# Crystals of space group P-6m2: calculated mean nearest-neighbour distance, minimum optical phonon frequency, maximum zone-centre phonon frequency without LO shift and formation energy

Gathered in the table are 6 crystals of space group P-6m2, together with their mean nearest-neighbour distance, minimum optical phonon frequency, maximum zone-centre phonon frequency without LO shift and formation energy as calculated with VASP using PBE+D3(BJ).

\begin{tabular}{lrrrr}
\hline
crystal & mean nearest-neighbour distance (Å) & min. optical phonon at Γ (cm⁻¹) & max. phonon at Γ, no LO shift (cm⁻¹) & formation energy (eV/atom) \\
\hline
GaInO2 & 2.045 & 47.0 & 461.1 & -1.256 \\
WTeS & 2.572 & 29.1 & 402.8 & -0.430 \\
WMoS2O2 & 2.233 & 26.1 & 663.1 & -1.295 \\
Ga2TeS & 2.472 & 23.1 & 307.9 & -0.445 \\
LiGaSe2 & 2.441 & -31.8 & 358.9 & -0.369 \\
AlB5P6 & 1.938 & -433.5 & 946.5 & 0.357 \\
\hline
\end{tabular}

WMoS2O2 has the lowest formation energy in the table, −1.295 eV/atom, whereas that of AlB5P6, 0.357 eV/atom, is the highest. The data suggest that the formation energy is generally lower in crystals whose minimum optical phonon frequency is higher. One pair that goes against it is GaInO2 and WMoS2O2. Although GaInO2 has the higher minimum optical phonon frequency, 47.0 cm⁻¹ compared with 26.1 cm⁻¹, its formation energy of −1.256 eV/atom is higher than the −1.295 eV/atom of WMoS2O2.

In the table of phonon frequencies, negative values denote imaginary frequencies, and their presence indicates that the structure is not stable in this form.